We look at 10 single layers in this table. The columns hold the net spin moment per atom and mean nearest-neighbour distance. Every value was calculated with GPAW using PBEsol.

| crystal | net moment per atom (μB) | mean nearest-neighbour distance (Å) |
|---|---|---|
| ZrVTe2Se2 | 0.217 | 2.6044 |
| NiIBr | 0.667 | 2.5829 |
| VTeSe | 0.303 | 2.5403 |
| HfVSe4 | 0.192 | 2.5397 |
| ZrMnPTe2 | 0.330 | 2.5386 |
| NiCl2 | 0.667 | 2.3566 |
| MnS | 0.559 | 2.2221 |
| VBrN | 0.333 | 2.1508 |
| CuF2 | 0.333 | 1.9157 |
| MoSiGe2O6 | 0.200 | 1.8646 |

In this table, knowing the net spin moment per atom of a crystal tells you little about its mean nearest-neighbour distance. The two are not clearly linked. For ZrVTe2Se2 the mean nearest-neighbour distance is 2.6044 Å. No crystal in the table goes above that. For MoSiGe2O6 it is 1.8646 Å, and none goes below.